We calculated the mean nearest-neighbour distance and density of states near the Fermi level for 10 crystals that contain magnesium using PBE in VASP, and the results are gathered in the table.

```json
[
  {"crystal": "Lu2MgC2", "structure": "P-3m1", "mean nearest-neighbour distance (Å)": 2.46, "DOS within 0.2 eV of the Fermi level (states/eV per atom)": 0.049},
  {"crystal": "Mg2InN", "structure": "Cmcm", "mean nearest-neighbour distance (Å)": 2.34, "DOS within 0.2 eV of the Fermi level (states/eV per atom)": 0.156},
  {"crystal": "Mg2Ag5", "structure": "C2/m", "mean nearest-neighbour distance (Å)": 2.90, "DOS within 0.2 eV of the Fermi level (states/eV per atom)": 0.268},
  {"crystal": "Mg2Zn2AgAu", "structure": "P-6m2", "mean nearest-neighbour distance (Å)": 2.73, "DOS within 0.2 eV of the Fermi level (states/eV per atom)": 0.283},
  {"crystal": "Mg2In3Ag3", "structure": "P-6m2", "mean nearest-neighbour distance (Å)": 3.00, "DOS within 0.2 eV of the Fermi level (states/eV per atom)": 0.298},
  {"crystal": "MgCu3S4", "structure": "P4mm", "mean nearest-neighbour distance (Å)": 2.35, "DOS within 0.2 eV of the Fermi level (states/eV per atom)": 0.310},
  {"crystal": "Mg2Cd", "structure": "Cmcm", "mean nearest-neighbour distance (Å)": 3.08, "DOS within 0.2 eV of the Fermi level (states/eV per atom)": 0.318},
  {"crystal": "Mg3Cu3Bi4", "structure": "P-43m", "mean nearest-neighbour distance (Å)": 2.79, "DOS within 0.2 eV of the Fermi level (states/eV per atom)": 0.443},
  {"crystal": "LiMgCd", "structure": "half-Heusler", "mean nearest-neighbour distance (Å)": 2.82, "DOS within 0.2 eV of the Fermi level (states/eV per atom)": 0.512},
  {"crystal": "MgCu2N2", "structure": "P-3m1", "mean nearest-neighbour distance (Å)": 2.03, "DOS within 0.2 eV of the Fermi level (states/eV per atom)": 0.675}
]
```

Within this table, the density of states near the Fermi level and the mean nearest-neighbour distance look unrelated.